Calculated work function, surface energy and density of states near the Fermi level of films with (11-20) faces

Each row gives one of 8 films with (11-20) faces. The columns hold the work function, surface energy and density of states near the Fermi level, as calculated with PBEsol in GPAW 26.7.0.

| crystal | crystal structure | film | work function (eV) | surface energy (J/m²) | DOS within 0.2 eV of the Fermi level (states/eV per atom) |
|---|---|---|---|---|---|
| FePd(11-20) | R-3m | 4.0 Å | 4.620 | 2.1 | 1.0 |
| FePt(11-20) | R-3m | 8.1 Å | 4.843 | 2.3 | 0.9 |
| RuRe(11-20) | R-3m | 5.4 Å | 4.633 | 3.3 | 0.9 |
| AlNi(11-20) | P3m1 | 8.2 Å | 4.348 | 1.7 | 0.7 |
| HfMoN2(11-20) | P-6m2 | 7.3 Å | 4.089 | 2.4 | 0.5 |
| SrZnGaPt(11-20) | R3m | 6.5 Å | 2.919 | 0.9 | 0.4 |
| Ti2S2O(11-20) | P-6m2 | 5.0 Å | 4.496 | 1.0 | 0.4 |
| PtTeSe(11-20) | P3m1 | 9.9 Å | 4.769 | 0.9 | 0.3 |

The surface energy and the density of states near the Fermi level tend to rise together. Some crystals do not follow this. Compare HfMoN2(11-20) with FePd(11-20). The surface energy of HfMoN2(11-20) is higher, at 2.4 J/m² versus 2.1 J/m². Its density of states near the Fermi level, at 0.5 states/eV per atom versus 1.0 states/eV per atom, is lower all the same. FePd(11-20) has the highest density of states near the Fermi level in the table, at 1.0 states/eV per atom. PtTeSe(11-20) has the lowest, at 0.3 states/eV per atom.